### Calculated outward shift of the neighbours, maximum gap near the Fermi level and maximum shift of a host atom of indium vacancies

Calculations with PBE in the unnamed code supply the outward shift of the neighbours, maximum gap near the Fermi level and maximum shift of a host atom of the 9 indium vacancies gathered in the following table.

| crystal | crystal structure | defect | mean outward shift of neighbours (Å) | max. gap near the Fermi level (eV) | max. shift of a host atom (Å) |
|---|---|---|---|---|---|
| AlInAsP | P3m1 | In vacancy, cell of 35 atoms | -0.4 | 0.559 | 0.50 |
| Al2InSb3 | Cm | In vacancy (site 2 of 2), cell of 23 atoms | -0.3 | 0.467 | 0.36 |
| AlInCu2O4 | P-3m1 | In vacancy, cell of 31 atoms | 0.1 | 1.047 | 0.20 |
| Sc3InN4 | Pmm2 | In vacancy, cell of 31 atoms | 0.1 | 1.606 | 0.20 |
| Ga3InO6 | R3 | In vacancy, cell of 39 atoms | 0.1 | 1.668 | 0.33 |
| LiInSnO4 | Pmc2_1 | In vacancy, cell of 27 atoms | 0.2 | 1.289 | 1.60 |
| YGaIn2O6 | R3 | In vacancy (site 1 of 2), cell of 39 atoms | 0.2 | 1.703 | 0.37 |
| ScIn2N3 | Cmc2_1 | In vacancy (site 1 of 2), cell of 23 atoms | 0.2 | 0.432 | 0.28 |
| InCuO2 | R-3m | In vacancy, cell of 27 atoms | 0.3 | 0.849 | 0.27 |

Here the maximum gap near the Fermi level and the outward shift of the neighbours appear to vary independently of each other. Across the table, the maximum gap near the Fermi level is largest for the In vacancy in YGaIn2O6 (1.703 eV) and smallest for the In vacancy in ScIn2N3 (0.432 eV).